**Computed elastic constant C13, minimum optical phonon frequency and bulk modulus of crystals of space group R3m**

Scope: 7 crystals of space group R3m. Quantities: elastic constant C13, minimum optical phonon frequency and bulk modulus. All were calculated with PET-OMAD-S in UPET.

| crystal | C13 (GPa) | min. optical phonon at Γ (cm⁻¹) | bulk modulus (GPa) |
|---|---|---|---|
| Zr3HfC3N | 139.51 | 111.18 | 226 |
| Ga2CS | 35.12 | 100.52 | 91 |
| B5As2P2N | 59.25 | 95.21 | 163 |
| LaZnGaPt | 62.51 | 94.61 | 88 |
| Si3Ge7 | 34.71 | 45.96 | 71 |
| Si3Ge3Sn2 | 35.60 | 35.88 | 63 |
| InCuTeS | 39.74 | 33.12 | 56 |

The minimum optical phonon frequency ranges from 33.12 cm⁻¹ for InCuTeS to 111.18 cm⁻¹ for Zr3HfC3N. Sorting by minimum optical phonon frequency roughly sorts by bulk modulus too. A higher minimum optical phonon frequency mostly means a higher bulk modulus.

Ga2CS and B5As2P2N go against this. Ga2CS has the higher minimum optical phonon frequency (100.52 cm⁻¹ against 95.21 cm⁻¹), yet its bulk modulus is lower: 91 GPa against 163 GPa. Compare B5As2P2N and LaZnGaPt. Minimum optical phonon frequency: 95.21 cm⁻¹ and 94.61 cm⁻¹, almost equal. Bulk modulus: 163 GPa and 88 GPa, clearly apart.